Consider 16 arsenic vacancies. For each of them, defect formation energy and maximum gap near the Fermi level were calculated with PBEsol, using VASP 6.6.1, and the results are collected in the table.

\begin{tabular}{lrrrr}
\hline
crystal & crystal structure & defect & defect formation energy (eV) & max. gap near the Fermi level (eV) \\
\hline
TiCoAs & half-Heusler & As vacancy, cell of 23 atoms & 5.7 & 0.39 \\
Al3In2As5 & Imm2 & As vacancy (next to 4 Al), cell of 29 atoms & 3.9 & 0.25 \\
AlAs & wurtzite & As vacancy, cell of 35 atoms & 3.7 & 0.64 \\
Al5Ga2As7 & C2 & As vacancy (site 2 of 4), cell of 27 atoms & 3.7 & 0.53 \\
Al2AsP & P3m1 & As vacancy, cell of 35 atoms & 3.6 & 0.90 \\
GaAlAs2 & R3m & As vacancy (next to 1 Al and 3 Ga), cell of 27 atoms & 3.5 & 0.74 \\
AlGa4As5 & I-4 & As vacancy (next to 4 Ga), cell of 29 atoms & 3.5 & 0.33 \\
Ga3AlAs4 & Cm & As vacancy (site 4 of 4), +1\% biaxial strain in the (001) plane, cell of 31 atoms & 3.4 & 0.49 \\
Al4GaAs2P3 & R3m & As vacancy (next to 1 Al and 3 Ga), cell of 29 atoms & 3.3 & 0.39 \\
AlInAs2 & P-4m2 & As vacancy, cell of 31 atoms & 3.1 & 0.80 \\
Ga2AsP & R3m & As vacancy, cell of 27 atoms & 3.1 & 0.96 \\
AlBAs2 & I2\_12\_12\_1 & As vacancy (site 3 of 3), cell of 31 atoms & 2.9 & 0.49 \\
AlGa2InAs4 & Pm & As vacancy (next to 2 Al, 1 Ga and 1 In), cell of 31 atoms & 2.8 & 0.41 \\
Ga3In4As7 & C2 & As vacancy (next to 2 Ga and 2 In), cell of 27 atoms & 2.6 & 0.39 \\
Mg2AsBr & R3m & As vacancy, cell of 27 atoms & 2.2 & 0.91 \\
GaIn3As2P2 & Amm2 & As vacancy (next to 4 In), cell of 31 atoms & 1.9 & 0.21 \\
\hline
\end{tabular}

The defect formation energy ranges from 1.9 eV for the As vacancy in GaIn3As2P2 up to 5.7 eV for the As vacancy in TiCoAs. Within this table, defect formation energy and maximum gap near the Fermi level show no clear relation.

The defects are neutral, and their energies are for atoms exchanged with the pure elements.